The table below lists the effective electron mass and band gap of 13 crystals of four elements, all calculated with PBE in VASP 6.6.1. Band gaps from PBE tend to come out smaller than measured values.

```
crystal     structure  electron mass (mₑ)  band gap (eV)
Ca6BiSbN2       Fm-3m                0.15          0.402
CuHgSBr          Pmma                0.27          0.447
Ge3SnSe2S2       Imm2                0.18          0.471
Cs2CdPbBr6     P4/mmm                0.30          1.406
La2GePbO6        I4/m                1.32          1.641
LaAl2SbO6         R32                0.31          1.758
La2Y2N3F3          Pm                0.59          1.968
KNaPdH4         I-4m2                0.64          2.323
LaY2Al3O9       P-3m1                0.51          3.026
La2MgTiO6      P2_1/c                2.23          3.197
Zr2HfTiO8         I-4                2.72          3.341
Zr2HfSnO8       I-42m                0.73          3.618
CsAlSiO4         P6_3                0.43          4.671
```

Compare the band gap with the effective electron mass: where one is larger, the other is usually larger too. Compare CsAlSiO4 with La2GePbO6. Although CsAlSiO4 has the larger band gap of the two (4.671 eV against 1.641 eV), its effective electron mass of 0.43 mₑ is smaller than the 1.32 mₑ of La2GePbO6.

Among the crystals that contain oxygen, 7 in number, the band gap averages 3.036 eV. The other crystals average 1.169 eV. The band gap is largest for CsAlSiO4, at 4.671 eV, and smallest for Ca6BiSbN2, at 0.402 eV.